The numbers in this table are calculated, not measured: formation energy, mean nearest-neighbour distance and density for 16 crystals that contain zirconium, from PBE runs in CP2K 2026.2. For the mean atomic mass, the formula is all we need, so it isn't a result of the calculations.

| crystal | mean atomic mass (u) | formation energy (eV/atom) | mean nearest-neighbour distance (Å) | density (g/cm³) |
|---|---|---|---|---|
| BaSr2Zr3O9 (P4/mmm) | 48.7 | -3.27 | 2.269 | 5.424 |
| Ca2ZrTiO6 (P4/mmm) | 31.5 | -3.09 | 2.131 | 3.992 |
| ZrNbO4 (Pc) | 41.4 | -2.88 | 2.073 | 6.152 |
| CaZrHfPbO6 (F-43m) | 61.3 | -2.85 | 2.230 | 7.199 |
| Mg4ZrSiO8 (C2/m) | 24.6 | -2.67 | 1.922 | 3.642 |
| MgZrAl2O6 (P4/mmm) | 26.5 | -2.67 | 1.970 | 4.511 |
| ZrHfTi2N4 (C2/m) | 52.7 | -1.81 | 2.180 | 8.138 |
| Zr2SN2 (P6_3/mmc) | 48.5 | -1.78 | 2.285 | 5.446 |
| Zr4HfTa2N7 (C2/m) | 71.7 | -1.60 | 2.233 | 10.219 |
| Sr2Zr2Sb3Cl3 (Amm2) | 82.9 | -1.17 | 2.858 | 4.335 |
| ZrTiSi4 (C2/m) | 41.9 | -0.59 | 2.530 | 4.441 |
| ZrPbTe3 (P4mm) | 136.2 | -0.53 | 2.865 | 5.662 |
| Zr2InCoNi (Cmmm) | 83.0 | -0.45 | 2.664 | 7.993 |
| ZrCo6SiGe5 (P-6m2) | 64.3 | -0.27 | 2.431 | 8.092 |
| Zr2Ta3NbSn2 (Pm) | 132.0 | -0.06 | 2.776 | 10.844 |
| ZrSi4Ge5 (I-4m2) | 56.7 | 0.16 | 2.456 | 4.005 |

Mean nearest-neighbour distance and mean atomic mass tend to go up together here: where the mean nearest-neighbour distance is larger, the mean atomic mass is mostly higher as well. ZrTiSi4 and CaZrHfPbO6 don't fit this. The mean nearest-neighbour distance of ZrTiSi4 is larger (2.530 Å vs. 2.230 Å), but its mean atomic mass of 41.9 u is lower than the 61.3 u of CaZrHfPbO6. ZrSi4Ge5 and Zr4HfTa2N7 are another exception: ZrSi4Ge5 has the larger mean nearest-neighbour distance (2.456 Å against 2.233 Å), yet its mean atomic mass is lower than that of Zr4HfTa2N7 (56.7 u against 71.7 u). With mean nearest-neighbour distance values of 2.858 Å and 2.865 Å, Sr2Zr2Sb3Cl3 and ZrPbTe3 are almost level, yet their mean atomic masses differ clearly (82.9 u against 136.2 u). The mean nearest-neighbour distance of ZrPbTe3 is largest in the table at 2.865 Å, while that of Mg4ZrSiO8 is smallest at 1.922 Å.